# Calculated maximum atomic spin moment and change in volume per atom of point defects in crystals that contain iron

Calculated with r2SCAN in VASP, the maximum atomic spin moment and change in volume per atom of 7 point defects in crystals that contain iron are summarized in the following table.

```
crystal     crystal structure                      defect  max. spin moment of an atom (μB)  change in volume (%)
Nb2FePtSn2              I-42d  Tl-doped, cell of 24 atoms                               1.5                  0.86
ThFe2             cubic Laves                      25% Hf                               2.4                 −4.24
GaFe3                   Fm-3m                      25% Sn                               2.7                  3.31
AlFe3              Cu3Au type                    16.7% Pd                               2.7                  4.85
Fe                        bcc                    3.12% Zn                               2.7                  0.35
FeCo                CsCl type                    12.5% Sc                               2.9                  4.11
BiFeO3                    R3c  Co-doped, cell of 30 atoms                               4.0                 −0.58
```

At 4.85 %, the change in volume per atom of AlFe3 with 16.7% Pd is the largest in the table. That of ThFe2 with 25% Hf, −4.24 %, is the smallest. For these crystals, knowing the change in volume per atom gives little indication of the maximum atomic spin moment.